### Calculated mean nearest-neighbour distance, density, effective hole mass and formation energy of crystals of three elements

Below are 7 crystals of three elements with their mean nearest-neighbour distance, density, effective hole mass and formation energy. All values come from vdW-DF-C09 calculations run in SIESTA 5.4.2.

| crystal | structure | mean nearest-neighbour distance (Å) | density (g/cm³) | hole mass (mₑ) | formation energy (eV/atom) |
|---|---|---|---|---|---|
| GaIn4P5 | I-4 | 2.4755 | 4.56 | 0.129 | −0.207 |
| GaBP2 | R3m | 2.0870 | 3.69 | 0.266 | −0.165 |
| BiSeS | C2/m | 2.6025 | 7.02 | 0.517 | −0.428 |
| Sn3Se2S4 | C2/m | 2.6331 | 4.92 | 0.569 | −0.516 |
| WMo3S8 | Pmm2 | 2.4087 | 5.81 | 0.688 | −1.248 |
| MoTeSe | Pm | 2.6150 | 7.29 | 1.714 | −0.409 |
| Ta3VO10 | Pm | 1.8542 | 6.68 | 2.920 | −2.878 |

Of all entries, Ta3VO10 reaches the largest effective hole mass with 2.920 mₑ, while GaIn4P5 stays at 0.129 mₑ, the smallest value listed. The formation energy mostly runs against the effective hole mass. A crystal whose effective hole mass is larger usually has a lower formation energy. MoTeSe goes against this tendency. Its effective hole mass is larger than that of Sn3Se2S4 (1.714 mₑ against 0.569 mₑ), yet its formation energy is higher (−0.409 eV/atom against −0.516 eV/atom).